With PBEsol in Quantum ESPRESSO 7.5, we calculate the net spin moment per atom, density of states near the Fermi level and work function of 15 films with (111) faces and list them below.

```
crystal        crystal structure                     film  net moment per atom (μB)  DOS within 0.2 eV of the Fermi level (states/eV per atom)  work function (eV)
Fe(111)                        –   7 Å, Fe at the surface                     2.438                                                        1.2               4.110
Fe3Pt(111)            Cu3Au type                    6.4 Å                     2.237                                                        1.3               5.019
Fe7Ru2(111)                    –   7 Å, Ru at the surface                     1.924                                                        1.4               4.300
Fe3Ge(111)            Cu3Au type                    4.2 Å                     1.737                                                        1.2               4.830
Fe13Mo2(111)                   –  12 Å, Mo at the surface                     1.726                                                        0.8               3.686
Co(111)                        –   8 Å, Co at the surface                     1.675                                                        0.8               5.145
MnNi3(111)                     –   8 Å, Ni at the surface                     1.292                                                        1.2               4.947
AlCo3(111)            Cu3Au type                    6.1 Å                     1.089                                                        1.4               4.907
TiCo3(111)                     –   8 Å, Co at the surface                     0.747                                                        1.0               4.922
Ni(111)                      fcc                   14.0 Å                     0.661                                                        1.7               5.213
Fe2Mo7(111)                    –   8 Å, Fe at the surface                     0.478                                                        0.7               4.413
Mo3Se2O4(111)                  –   8 Å, Se at the surface                     0.207                                                        0.5               4.913
Mo3S2O4(111)                   –    8 Å, S at the surface                     0.204                                                        0.7               5.516
MnBe3(111)            Cu3Au type                   11.2 Å                     0.086                                                        0.5               5.295
VCo2Si3(111)                   –   12 Å, V at the surface                     0.000                                                        0.4               3.436
```

Of all entries, Fe(111) shows the largest net spin moment per atom (2.438 μB), while VCo2Si3(111) shows the smallest net spin moment per atom (0.000 μB). Crystals with a larger net spin moment per atom mostly have a higher density of states near the Fermi level as well. Compare Fe(111) and Ni(111). The net spin moment per atom of Fe(111) is larger, 2.438 μB against 0.661 μB, but its density of states near the Fermi level is lower: 1.2 states/eV per atom against 1.7 states/eV per atom. If we take the 6 crystals that contain iron, their net spin moment per atom averages 1.757 μB. The rest average 0.662 μB.